**Table of minimum direct gaps for crystals of space group Pmn2_1**

For 17 crystals of space group Pmn2_1, the minimum direct gaps were calculated with HSE06@PBE, using GPAW 26.7.0. The table collects the results. The structures used here come from an earlier relaxation with r2SCAN. The column of mean atomic masses is derived from the formulas rather than computed.

| crystal | minimum direct gap (eV) | mean atomic mass (u) |
|---|---|---|
| Pb2SeS | 0.746 | 131.4 |
| In2SeS | 2.222 | 85.2 |
| Cd2SeS | 1.520 | 84.0 |
| GaInAsP | 1.190 | 72.6 |
| HfWO5 | 2.579 | 63.2 |
| Zn2SeS | 2.631 | 60.4 |
| MgCd2S3 | 2.458 | 57.6 |
| ZrHfO4 | 5.725 | 55.6 |
| Zn2GaAgS4 | 2.824 | 54.6 |
| Si3Sn | 0.802 | 50.7 |
| AlBAs2 | 1.173 | 46.9 |
| Li2CdSnS4 | 2.999 | 46.7 |
| Mg2GaAgS4 | 3.419 | 44.3 |
| ZrGeO4 | 3.816 | 38.0 |
| InHO2 | 3.479 | 37.0 |
| SnSiO4 | 3.968 | 35.1 |
| AlHO2 | 7.875 | 15.0 |

The largest minimum direct gap belongs to AlHO2 (7.875 eV), the smallest minimum direct gap to Pb2SeS (0.746 eV). As a rule, though not without exceptions, a larger minimum direct gap goes with a lower mean atomic mass in this table. HfWO5 and Si3Sn go against the tendency. With 2.579 eV against 0.802 eV, the minimum direct gap of HfWO5 is larger, while its mean atomic mass, 63.2 u, is higher than that of Si3Sn, 50.7 u. The trend also fails for Zn2SeS relative to AlBAs2. Although its minimum direct gap is larger (2.631 eV versus 1.173 eV), Zn2SeS has a mean atomic mass of 60.4 u, which is higher than the 46.9 u of AlBAs2.